## Computed mean nearest-neighbour distance, shear modulus and bulk modulus of crystals of space group Pm

The table lists mean nearest-neighbour distance, shear modulus and bulk modulus for 13 crystals of space group Pm. I calculated all values with MACE-MPA-0+D3(BJ) in MACE.

\begin{tabular}{lrrr}
\hline
crystal & mean nearest-neighbour distance (Å) & shear modulus (GPa) & bulk modulus (GPa) \\
\hline
Sb2Te2Se & 2.95 & 16.7 & 33.02 \\
Ga2In2Sb3As & 2.64 & 21.3 & 49.98 \\
HfTiAs2Br2 & 2.61 & 18.3 & 30.60 \\
GaIn5As6 & 2.59 & 21.3 & 58.12 \\
Th2Se3S3 & 2.56 & 12.7 & 29.42 \\
GaIn5As5P & 2.56 & 22.6 & 60.74 \\
Zn2CdHgSe3S & 2.47 & 17.1 & 54.69 \\
AlGaIn3P5 & 2.43 & 35.0 & 80.68 \\
Zn2CdHgSeS3 & 2.41 & 19.4 & 60.86 \\
Ga5InAs3P3 & 2.40 & 37.3 & 76.83 \\
Mg2Zn3Cd3O8 & 2.02 & 28.8 & 110.96 \\
Ta3SbO10 & 1.94 & 78.5 & 193.27 \\
Li6AsPO8 & 1.75 & 41.2 & 76.99 \\
\hline
\end{tabular}

The shear modulus and the bulk modulus tend to rise together in this table. Compare Ga5InAs3P3 and Mg2Zn3Cd3O8. The shear modulus of Ga5InAs3P3 is higher (37.3 GPa against 28.8 GPa), but its bulk modulus, 76.83 GPa, is lower than that of Mg2Zn3Cd3O8, 110.96 GPa. The shear modulus is highest for Ta3SbO10, with 78.5 GPa, and lowest for Th2Se3S3, with 12.7 GPa. Mean shear modulus: 49.5 GPa for the 3 crystals that contain oxygen, 22.2 GPa for the rest.